# Calculated mean nearest-neighbour distance and density of states near the Fermi level of crystals that contain niobium

Listed below are the mean nearest-neighbour distance and density of states near the Fermi level of 9 crystals that contain niobium. All values were calculated at the PBEsol level, with GPAW used throughout.

| crystal | mean nearest-neighbour distance (Å) | DOS within 0.2 eV of the Fermi level (states/eV per atom) |
|---|---|---|
| TaNbGe (P3m1) | 2.624 | 0.531 |
| ZrNb3Si4 (Pm) | 2.519 | 0.521 |
| NbAl2CoNi2 (Amm2) | 2.488 | 0.571 |
| NbCrSe2 (P-6m2) | 2.480 | 0.395 |
| NbC (WC type) | 2.255 | 0.803 |
| Ta2NbPO2 (Pm) | 2.187 | 0.387 |
| NbMo3N4 (P-6m2) | 2.159 | 0.338 |
| TiNb4N5 (C2/m) | 2.140 | 0.413 |
| Nb3VN4 (Pmm2) | 2.138 | 0.260 |

Among the crystals listed, the density of states near the Fermi level is highest for NbC, at 0.803 states/eV per atom, and lowest for Nb3VN4, at 0.260 states/eV per atom. The mean nearest-neighbour distance and the density of states near the Fermi level are found to rise together in most cases. A departure from this tendency is seen for ZrNb3Si4 and NbC. Although the mean nearest-neighbour distance of ZrNb3Si4 (2.519 Å) is larger than that of NbC (2.255 Å), its density of states near the Fermi level is lower, at 0.521 states/eV per atom against 0.803 states/eV per atom.